Calculated density, band gap and volume per atom of crystals of space group P6_3mc that contain tellurium

The table lists the density, band gap and volume per atom of 11 crystals of space group P6_3mc that contain tellurium, calculated with PBE in VASP 6.6.1.

```
crystal,density (g/cm³),band gap (eV),volume per atom (Å³)
Te,4.407,0.0,48.1
HgTe,7.404,0.0,36.8
CdHg2Te3,6.768,0.0,36.7
Mg2CdTe3,4.287,1.5,35.1
Cd3Te2Se,5.449,0.3,34.1
Mg2ZnTe3,4.187,1.4,32.8
Zn2CdTe3,5.455,0.7,31.8
MgZn2Te3,4.774,1.2,31.2
Zn2BeTe3,5.305,1.6,27.3
ZnBe2Te3,5.179,1.7,24.9
Be3Te2Se,4.736,2.1,21.1
```

The 3 crystals that contain beryllium have a mean band gap of 1.8 eV, the others one of 0.6 eV. In most cases, the volume per atom is smaller where the band gap is larger. One case against the trend: for Mg2CdTe3 the band gap is 1.5 eV and the volume per atom is 35.1 Å³, for Zn2CdTe3 the band gap is 0.7 eV and the volume per atom is 31.8 Å³. The larger band gap here comes with the larger volume per atom.